Numerical experiment: maximum gap near the Fermi level, change in volume per atom and distance to the site's neighbours of point defects in crystals that contain selenium

r2SCAN+rVV10 calculations in the unnamed plane-wave code supplied the maximum gap near the Fermi level, change in volume per atom and distance to the site's neighbours of the 6 point defects in crystals that contain selenium in the following table.

```json
[
  {"crystal": "ThSeO", "crystal structure": "P4/nmm", "defect": "Te-doped, cell of 24 atoms", "max. gap near the Fermi level (eV)": 1.062, "change in volume (%)": 1.930, "mean distance to neighbours (Å)": 3.316},
  {"crystal": "MgMnCr4Se8", "crystal structure": "F-43m", "defect": "Cd-doped, cell of 28 atoms", "max. gap near the Fermi level (eV)": 0.425, "change in volume (%)": 1.750, "mean distance to neighbours (Å)": 2.741},
  {"crystal": "WMoSe2S2", "crystal structure": "Pm", "defect": "Cl-doped, cell of 24 atoms", "max. gap near the Fermi level (eV)": 0.526, "change in volume (%)": -0.134, "mean distance to neighbours (Å)": 2.514},
  {"crystal": "Bi2SeO2", "crystal structure": "I4/mmm", "defect": "Ga-doped, cell of 25 atoms", "max. gap near the Fermi level (eV)": 0.940, "change in volume (%)": -0.948, "mean distance to neighbours (Å)": 1.896},
  {"crystal": "HfCu2Se3", "crystal structure": "C2/m", "defect": "P-doped, cell of 24 atoms", "max. gap near the Fermi level (eV)": 0.359, "change in volume (%)": -1.579, "mean distance to neighbours (Å)": 2.523},
  {"crystal": "InSe", "crystal structure": "R3m", "defect": "Mg-doped, cell of 28 atoms", "max. gap near the Fermi level (eV)": 0.414, "change in volume (%)": -1.978, "mean distance to neighbours (Å)": 2.744}
]
```

The change in volume per atom and the maximum gap near the Fermi level broadly go together: crystals whose change in volume per atom is larger mostly have a larger maximum gap near the Fermi level. The tendency fails for Cd-doped MgMnCr4Se8 relative to Ga-doped Bi2SeO2: the change in volume per atom is larger for Cd-doped MgMnCr4Se8 (1.750 %, as against -0.948 %), whereas the maximum gap near the Fermi level is smaller (0.425 eV, as against 0.940 eV). No crystal in the table exceeds Te-doped ThSeO in change in volume per atom (1.930 %), and none falls below Mg-doped InSe (-1.978 %).